### Calculated mean nearest-neighbour distance, density and formation energy for crystals that contain hafnium

For 13 crystals that contain hafnium, we calculated the mean nearest-neighbour distance, density and formation energy with r2SCAN, running VASP 6.6.1. Here is what came out.

| crystal | structure | mean nearest-neighbour distance (Å) | density (g/cm³) | formation energy (eV/atom) |
|---|---|---|---|---|
| HfTi6N7 | I4/mmm | 2.105 | 6.77 | -1.9656 |
| HfGeO4 | P312 | 1.780 | 3.48 | -2.6470 |
| HfFe2 | cubic Laves | 2.623 | 11.17 | -0.2618 |
| HfTi2TaSi8 | Pm | 2.511 | 6.34 | -0.4725 |
| HfSiO4 | P-3m1 | 1.735 | 3.38 | -3.1373 |
| Sr2HfTiO6 | P4mm | 2.101 | 6.36 | -3.5998 |
| ZrHf2O6 | P-3m1 | 2.178 | 9.34 | -3.8123 |
| HfGe2SnO8 | I-4 | 1.832 | 7.64 | -2.3315 |
| BaHfAs2O8 | P-3m1 | 1.813 | 5.08 | -2.4473 |
| HfTi3S8 | C2/m | 2.396 | 4.04 | -1.4693 |
| HfNb3O8 | Immm | 2.022 | 6.76 | -3.0248 |
| ZrHf5C6 | C2/m | 2.316 | 11.65 | -1.1607 |
| Hf3V3C4 | P3m1 | 2.123 | 9.58 | -0.6138 |

Where the formation energy is higher, the mean nearest-neighbour distance is usually larger too. Compare HfGe2SnO8 with ZrHf2O6. The formation energy is higher for HfGe2SnO8 (-2.3315 eV/atom against -3.8123 eV/atom), but the mean nearest-neighbour distance of HfGe2SnO8 is smaller (1.832 Å against 2.178 Å).